Here we compare 10 crystals that contain calcium by their elastic constant C11, band gap and formation energy. Every value comes from an LDA calculation in SIESTA.

\begin{tabular}{lrrrr}
\hline
crystal & structure & C11 (GPa) & band gap (eV) & formation energy (eV/atom) \\
\hline
CaPb2Bi2 & P-3m1 & 42.4 & 0.000 & -0.250 \\
Ca2BiI & P3m1 & 45.6 & 1.569 & -1.347 \\
CaAg2GeO4 & I-42m & 131.4 & 0.347 & -1.604 \\
CaCN2 & R-3m & 109.9 & 3.512 & -1.185 \\
CaP2C & R-3m & 38.0 & 0.508 & 0.071 \\
Ba2CaMoO6 & Fm-3m & 275.8 & 2.042 & -3.222 \\
Ca2MgSbN & P4/mmm & 160.0 & 0.000 & -1.287 \\
Ca2SbI & P3m1 & 48.3 & 1.632 & -1.446 \\
NaCaP & P-62m & 93.8 & 1.243 & -0.894 \\
CaLi2 & cubic Laves & 26.9 & 0.000 & -0.022 \\
\hline
\end{tabular}

Crystals with a higher elastic constant C11 mostly have a lower formation energy. Compare CaCN2 with Ca2BiI. The elastic constant C11 is higher for CaCN2, 109.9 GPa against 45.6 GPa, and still the formation energy of CaCN2 is higher: -1.185 eV/atom against -1.347 eV/atom. Another exception involves Ca2MgSbN and Ca2SbI. The elastic constant C11 of Ca2MgSbN is higher, at 160.0 GPa compared with 48.3 GPa, but its formation energy is higher: -1.287 eV/atom versus -1.446 eV/atom. The elastic constant C11 ranges from 26.9 GPa for CaLi2 up to 275.8 GPa for Ba2CaMoO6.

With LDA, band gaps typically turn out smaller than those found by measurement.